## Results for crystals of space group C2/m that contain oxygen: band gaps

We calculate the band gaps of 12 crystals of space group C2/m that contain oxygen with PBEsol, using Quantum ESPRESSO, and collect the values in the table below. All calculations use structures relaxed beforehand with PBE. The calculations do not produce the mean atomic mass. It comes directly from the chemical formula. Some of the crystals here exist only on paper, and calculations like these do not tell which of them can be made.

```
crystal       band gap (eV)  mean atomic mass (u)
ZrRuPb2O6              0.00                 70.27
LaY5Nb2O14             2.93                 45.15
Na2RuO3                0.00                 32.51
MgZn2Hg2O5             0.00                 63.62
HfSiSn2O8              2.02                 47.67
Ag2CO3                 0.34                 45.96
YGaO3                  2.69                 41.33
Co4NiPdPt2O8           0.00                 57.44
Na2IrO3                0.00                 47.70
MgH4Cl2O2              5.20                 14.58
TaAlO4                 4.05                 45.32
TiO2                   2.72                 26.62
```

Where the band gap is larger, the mean atomic mass is mostly lower. The tendency does not hold between HfSiSn2O8 and Na2RuO3: the band gap is 2.02 eV for HfSiSn2O8 and 0.00 eV for Na2RuO3, but the mean atomic mass is 47.67 u for HfSiSn2O8 and 32.51 u for Na2RuO3, so HfSiSn2O8 has the higher mean atomic mass. A further exception is TaAlO4. Compared with YGaO3, it shows a larger band gap (4.05 eV versus 2.69 eV) but a mean atomic mass that is higher (45.32 u versus 41.33 u).